### Crystals that contain vanadium: volume per atom and density

For 12 crystals that contain vanadium, the volume per atom and density were computed with MACE-MPA-0, using MACE. The results are given in the table. Unlike the other columns, the mean atomic mass follows from the chemical formula and needs no calculation.

| crystal | structure | volume per atom (Å³) | density (g/cm³) | mean atomic mass (u) |
|---|---|---|---|---|
| V2FeAu | P4/mmm | 14.2 | 10.38 | 89 |
| Sr2VO4 | I4/mmm | 13.7 | 5.01 | 41 |
| Zr3VO8 | Pm-3m | 11.0 | 5.71 | 38 |
| ZrV | CsCl type | 18.5 | 6.38 | 71 |
| V6CoNi | Pm-3 | 12.5 | 7.04 | 53 |
| Ta3Nb2VAsP5 | Cm | 15.5 | 9.04 | 84 |
| Ta5NbV2S12 | P321 | 17.5 | 7.04 | 74 |
| VTl2CS | P-6m2 | 20.3 | 8.25 | 101 |
| VCoS4 | Cmmm | 16.0 | 4.11 | 40 |
| V2CrO6 | I-42m | 10.7 | 4.30 | 28 |
| V2CoRuO6 | R3 | 10.6 | 5.62 | 36 |
| Ta2NbV3N6 | P-6 | 10.5 | 9.13 | 58 |

Crystals with a larger volume per atom mostly have a higher mean atomic mass as well, though this is a tendency and not a strict rule. The trend does not hold for Zr3VO8 and Ta2NbV3N6. The volume per atom is 11.0 Å³ for Zr3VO8 and 10.5 Å³ for Ta2NbV3N6, while the mean atomic mass is 38 u and 58 u respectively, so the mean atomic mass of Zr3VO8 is lower.

Of all the crystals listed, VTl2CS has the largest volume per atom, at 20.3 Å³. The smallest value belongs to Ta2NbV3N6, at 10.5 Å³. The mean volume per atom is 17.9 Å³ for the 3 crystals that contain sulfur and 13.0 Å³ for all others. Although the volume per atom of V2CrO6 (10.7 Å³) is close to that of Ta2NbV3N6 (10.5 Å³), their mean atomic masses differ clearly, at 28 u and 58 u.